# Crystals that contain bismuth: minimum optical phonon frequency, maximum zone-centre phonon frequency without LO shift and volume per atom

The minimum optical phonon frequency, maximum zone-centre phonon frequency without LO shift and volume per atom shown here for 11 crystals that contain bismuth were not measured but calculated, with MACE-MPA-0 as implemented in MACE 0.3.16.

| crystal | min. optical phonon at Γ (cm⁻¹) | max. phonon at Γ, no LO shift (cm⁻¹) | volume per atom (Å³) |
|---|---|---|---|
| ScAlBi2O6 (Imm2) | -64 | 638 | 13.17 |
| TaSi2BiO8 (I-4m2) | 113 | 996 | 11.91 |
| B3BiO6 (C2) | 120 | 1376 | 12.29 |
| TiCoBi (half-Heusler) | 210 | 239 | 18.19 |
| KBiO2 (R-3m) | -75 | 360 | 18.22 |
| FeIrBi2O6 (P4mm) | -99 | 611 | 13.89 |
| Li2BiAsO6 (R3) | 104 | 594 | 11.43 |
| Ca3BiPO7 (I4mm) | -327 | 842 | 14.50 |
| GaPbBiTe4 (I-4m2) | -118 | 167 | 34.99 |
| Zn4Bi2O (I4/mmm) | -53 | 382 | 19.50 |
| TiBiO3 (cubic perovskite) | -189 | 482 | 12.46 |

Among these crystals, Li2BiAsO6 had the smallest volume per atom (11.43 Å³) and GaPbBiTe4 the largest (34.99 Å³). The maximum zone-centre phonon frequency without LO shift and the volume per atom tended to move in opposite directions: where the maximum zone-centre phonon frequency without LO shift was higher, the volume per atom was usually smaller. A comparison of Ca3BiPO7 and Li2BiAsO6 gave a contrary result: Ca3BiPO7 had a higher maximum zone-centre phonon frequency without LO shift (842 cm⁻¹, against 594 cm⁻¹ for Li2BiAsO6), but its volume per atom was larger (14.50 Å³, against 11.43 Å³). The tendency was also broken by FeIrBi2O6, whose maximum zone-centre phonon frequency without LO shift of 611 cm⁻¹ was higher than the 482 cm⁻¹ of TiBiO3, even though its volume per atom was larger, at 13.89 Å³ compared with 12.46 Å³ for TiBiO3. Imaginary phonon frequencies were recorded in the table as negative values, and they indicated that the structure could not be stable in this form.